### Crystals that contain gallium: volume per atom and transverse speed of sound

The values below are calculated, not measured. They give the volume per atom and transverse speed of sound of 6 crystals that contain gallium, from PET-OMAD-S runs in UPET 0.3.1. The mean atomic mass comes from the formula alone, not from the calculations.

| crystal | structure | volume per atom (Å³) | mean atomic mass (u) | transverse speed of sound (km/s) |
|---|---|---|---|---|
| GaInHgTe4 | I-4 | 32.432 | 127.93 | 1.51 |
| AlGa2In2Sb5 | R3m | 31.041 | 100.49 | 2.07 |
| Ga3Ni2 | P-3m1 | 13.527 | 65.31 | 2.80 |
| GaInN2 | Pmc2_1 | 13.327 | 53.14 | 3.29 |
| TiGaN2 | P4/mmm | 9.460 | 36.40 | 4.96 |
| VGaC2 | P3m1 | 11.655 | 36.17 | 3.11 |

TiGaN2 has the highest transverse speed of sound in the table, 4.96 km/s. GaInHgTe4 has the lowest, 1.51 km/s. As a rule, the volume per atom is smaller where the transverse speed of sound is higher. The rule does not always hold. Compare GaInN2 and VGaC2: transverse speed of sound 3.29 km/s and 3.11 km/s, volume per atom 13.327 Å³ and 11.655 Å³. Here the crystal with the higher transverse speed of sound has the larger volume per atom, against the trend.